For 8 films with (11-20) faces I computed ionisation energy, band gap and electron affinity at the PBEsol level in VASP 6.6.1. The table gives the values.

| crystal | crystal structure | film | ionisation energy (eV) | band gap (eV) | electron affinity (eV) |
|---|---|---|---|---|---|
| Ga2SbAs(11-20) | R3m | 10.4 Å | 4.69 | 0.5 | 4.15 |
| Gd2SeO2(11-20) | P-3m1 | 7.7 Å | 4.26 | 1.6 | 2.71 |
| Ca2HN(11-20) | P-3m1 | 10.4 Å | 2.54 | 1.0 | 1.57 |
| Hg2SeS(11-20) | P3m1 | 4.3 Å | 5.54 | 1.5 | 4.08 |
| MnZnSe2(11-20) | P3m1 | 4.0 Å | 5.22 | 0.9 | 4.31 |
| Si2GeC(11-20) | R3m | 3.5 Å | 5.04 | 0.8 | 4.19 |
| Ga2PN(11-20) | P3m1 | 5.3 Å | 5.42 | 1.0 | 4.40 |
| SrHfSb2(11-20) | R-3m | 4.2 Å | 4.31 | 0.9 | 3.45 |

I find the highest ionisation energy for Hg2SeS(11-20) (5.54 eV) and the lowest for Ca2HN(11-20) (2.54 eV). The electron affinity and the ionisation energy tend to rise together: a larger electron affinity usually comes with a higher ionisation energy. An exception is MnZnSe2(11-20): its electron affinity (4.31 eV) is larger than that of Hg2SeS(11-20) (4.08 eV), yet its ionisation energy (5.22 eV) is lower than that of Hg2SeS(11-20) (5.54 eV).